The 11 crystals that contain ruthenium below are listed with their volume per atom, Young's modulus, longitudinal speed of sound and Debye temperature, computed by SevenNet-0 in SevenNet 0.13.0.

| crystal | volume per atom (Å³) | Young's modulus (GPa) | longitudinal speed of sound (km/s) | elastic Debye temperature (K) |
|---|---|---|---|---|
| Nb3RuO8 (R-3) | 10.896 | 178.17 | 6.93 | 481.10 |
| Sc2FeRuO6 (R3) | 11.353 | 133.02 | 6.51 | 466.97 |
| La2AlRuO6 (R-3) | 12.025 | 114.18 | 5.75 | 357.55 |
| Ni2PtRh2Ru (C2/m) | 13.319 | 177.73 | 5.16 | 316.82 |
| Al4CoAgRu2 (R-3m) | 13.696 | 133.19 | 5.65 | 364.18 |
| NiPtRu2Si4 (Pm) | 13.780 | 143.96 | 5.20 | 348.40 |
| Sr2ZrRuO6 (P4/mmm) | 13.784 | 176.85 | 6.59 | 480.80 |
| Ni2Pt3Ru (C2/m) | 13.823 | 158.00 | 4.52 | 263.22 |
| Al2PdRu (P4/mmm) | 13.972 | 135.59 | 5.55 | 351.74 |
| NiPdPtRu (Pmmm) | 14.010 | 189.85 | 4.81 | 314.34 |
| NiPt2Ru (P4/mmm) | 14.012 | 204.50 | 4.57 | 298.83 |

Crystals with a larger volume per atom tend to have a lower longitudinal speed of sound. A deviation: Sr2ZrRuO6 has volume per atom 13.784 Å³ and longitudinal speed of sound 6.59 km/s, while Ni2PtRh2Ru has volume per atom 13.319 Å³ and longitudinal speed of sound 5.16 km/s. Although the volume per atom of Sr2ZrRuO6 is larger, its longitudinal speed of sound is higher. The volume per atom is largest for NiPt2Ru and smallest for Nb3RuO8, at 14.012 Å³ and 10.896 Å³ respectively.